**Calculated band gaps of crystals of two elements**

Using SIESTA 5.4.2 at the PBEsol level, we obtain the band gaps for 13 crystals of two elements. The table below summarizes them. The calculations do not produce the mean atomic mass. We obtain it from the formula.

| crystal | band gap (eV) | mean atomic mass (u) |
|---|---|---|
| RbCl (rock salt) | 4.93 | 60 |
| KI (rock salt) | 3.95 | 83 |
| Na2S (antifluorite) | 2.39 | 26 |
| MgTe (zinc blende) | 2.32 | 76 |
| SiC (P6_3mc) | 1.91 | 20 |
| AgI (wurtzite) | 1.63 | 117 |
| AgI (zinc blende) | 1.61 | 117 |
| GaP (wurtzite) | 1.28 | 50 |
| GeS (Cmcm) | 0.67 | 52 |
| MgTe (rock salt) | 0.34 | 76 |
| MoSi2 (P6_222) | 0.30 | 51 |
| MnSe (zinc blende) | 0.00 | 67 |
| Mo3Si (Pm-3n) | 0.00 | 79 |

In this table the band gap and the mean atomic mass show no clear relation.